The table holds calculated effective electron mass, band gap and effective hole mass. It covers 8 crystals of space group P3m1. The calculations used LDA in CP2K 2026.2.

\begin{tabular}{lrrr}
\hline
crystal & electron mass (mₑ) & band gap (eV) & hole mass (mₑ) \\
\hline
ScAlB2N4 & 1.2 & 1.817 & 0.7 \\
LaYSe3 & 0.4 & 1.337 & 0.3 \\
LaYTe3 & 0.3 & 0.494 & 0.2 \\
YAl2InN4 & 0.2 & 1.440 & 0.5 \\
Mg4TeSe3 & 0.2 & 1.394 & 0.5 \\
MgHgS2 & 0.1 & 0.600 & 0.2 \\
Al2GaAs3 & 0.1 & 1.135 & 0.2 \\
ZnCd3Te4 & 0.1 & 0.689 & 0.2 \\
\hline
\end{tabular}

The band gap and the effective hole mass tend to rise together. A larger band gap usually comes with a larger effective hole mass. Of the crystals listed, 3 contain aluminium. Mean band gap: 1.464 eV. Mean for the remainder: 0.903 eV.